# Point defects in crystals that contain zirconium compared by maximum shift of a host atom and outward shift of the neighbours

Here you will find 19 point defects in crystals that contain zirconium, each with its maximum shift of a host atom and outward shift of the neighbours as calculated in UPET at the PET-OMAD-S level.

```
crystal    crystal structure                                               defect  max. shift of a host atom (Å)  mean outward shift of neighbours (Å)
ScZrAgS4                Imma                         Zr vacancy, cell of 27 atoms                           0.23                                  0.00
ZrHfBe10              P6/mmm    Hf-on-Be antisite (site 2 of 3), cell of 36 atoms                           0.20                                  0.20
ZrH                 P4_2/mmc                         Zr vacancy, cell of 31 atoms                           0.19                                 -0.10
ZrSi2                   Cmcm                         Zr vacancy, cell of 29 atoms                           0.17                                 -0.10
Zr4WC5                  R-3m     W-on-Zr antisite (site 1 of 2), cell of 30 atoms                           0.14                                 -0.06
ZrTiNbN3                Imm2                         Nb vacancy, cell of 29 atoms                           0.13                                  0.06
ZrHfC2                  Pmmn                         Hf vacancy, cell of 31 atoms                           0.11                                  0.11
ZrTiH2                 P-4m2                         Zr vacancy, cell of 31 atoms                           0.10                                 -0.08
ZrMoSi                  Fmmm                         Mo vacancy, cell of 23 atoms                           0.10                                  0.02
ZrOs               CsCl type                         Zr vacancy, cell of 31 atoms                           0.10                                  0.04
Zr2HfN3               I4/mmm  N vacancy (next to 1 Hf and 5 Zr), cell of 29 atoms                           0.09                                  0.05
Zr2CS               P6_3/mmc                          C vacancy, cell of 31 atoms                           0.08                                  0.07
ZrTi4N5                 R-3m            N vacancy (site 2 of 3), cell of 39 atoms                           0.07                                  0.07
ZrHf3N4                 Pmmm           Hf vacancy (site 1 of 2), cell of 31 atoms                           0.06                                  0.06
ZrHfNbN3                I4mm                  Nb-on-Hf antisite, cell of 30 atoms                           0.05                                  0.02
Zr2Hf3N5                Immm    Zr-on-Hf antisite (site 2 of 2), cell of 30 atoms                           0.04                                  0.04
ZrAl2Ga               I4/mmm                  Ga-on-Al antisite, cell of 36 atoms                           0.03                                  0.00
Zr2Hf2N3                 R3m    Zr-on-Hf antisite (site 1 of 2), cell of 28 atoms                           0.02                                  0.02
ZrHf2SeS5                  –           Hf-on-Zr antisite, sheet, cell of 36 atoms                           0.02                                 -0.02
```

Sorting the crystals by outward shift of the neighbours does not bring any clear order into the maximum shift of a host atom. Splitting the table helps here: 8 crystals contain hafnium, with a mean outward shift of the neighbours of 0.06 Å, against -0.01 Å for the others.